Fermi velocity and formation energy computed for crystals of space group Pmmm that contain copper

The table below lists the Fermi velocity and formation energy of 12 crystals of space group Pmmm that contain copper, calculated with PBE in GPAW. Note on the columns: the mean atomic mass is obtained from the formula, not from the calculations.

```json
[
  {"crystal": "MnFeNiCu", "mean atomic mass (u)": 58, "mean Fermi velocity (×10⁵ m/s)": 3.2, "formation energy (eV/atom)": 0.10},
  {"crystal": "CuRh3", "mean atomic mass (u)": 93, "mean Fermi velocity (×10⁵ m/s)": 2.7, "formation energy (eV/atom)": 0.05},
  {"crystal": "NiCu3", "mean atomic mass (u)": 62, "mean Fermi velocity (×10⁵ m/s)": 4.9, "formation energy (eV/atom)": 0.02},
  {"crystal": "CoCuPt2", "mean atomic mass (u)": 128, "mean Fermi velocity (×10⁵ m/s)": 3.4, "formation energy (eV/atom)": -0.10},
  {"crystal": "Ti2AlCu", "mean atomic mass (u)": 47, "mean Fermi velocity (×10⁵ m/s)": 3.0, "formation energy (eV/atom)": -0.23},
  {"crystal": "ZnCuSO", "mean atomic mass (u)": 44, "mean Fermi velocity (×10⁵ m/s)": 3.8, "formation energy (eV/atom)": -0.23},
  {"crystal": "CuPbSO", "mean atomic mass (u)": 80, "mean Fermi velocity (×10⁵ m/s)": 4.7, "formation energy (eV/atom)": -0.29},
  {"crystal": "TiAlCoCu", "mean atomic mass (u)": 49, "mean Fermi velocity (×10⁵ m/s)": 3.2, "formation energy (eV/atom)": -0.32},
  {"crystal": "CaCuTeO", "mean atomic mass (u)": 62, "mean Fermi velocity (×10⁵ m/s)": 3.8, "formation energy (eV/atom)": -0.70},
  {"crystal": "MgCuSO", "mean atomic mass (u)": 34, "mean Fermi velocity (×10⁵ m/s)": 4.9, "formation energy (eV/atom)": -0.74},
  {"crystal": "SrCuSO", "mean atomic mass (u)": 50, "mean Fermi velocity (×10⁵ m/s)": 5.2, "formation energy (eV/atom)": -1.17},
  {"crystal": "CaCuSO", "mean atomic mass (u)": 38, "mean Fermi velocity (×10⁵ m/s)": 5.9, "formation energy (eV/atom)": -1.17}
]
```

Reading down the Fermi velocity column, the highest value is that of CaCuSO, 5.9 ×10⁵ m/s, and the lowest value is that of CuRh3, 2.7 ×10⁵ m/s. The formation energy and the Fermi velocity tend to run in opposite directions: where the formation energy is higher, the Fermi velocity is usually lower. The trend does not hold for every pair. NiCu3 has the higher formation energy (0.02 eV/atom against −0.32 eV/atom), yet its Fermi velocity is higher than that of TiAlCoCu (4.9 ×10⁵ m/s against 3.2 ×10⁵ m/s).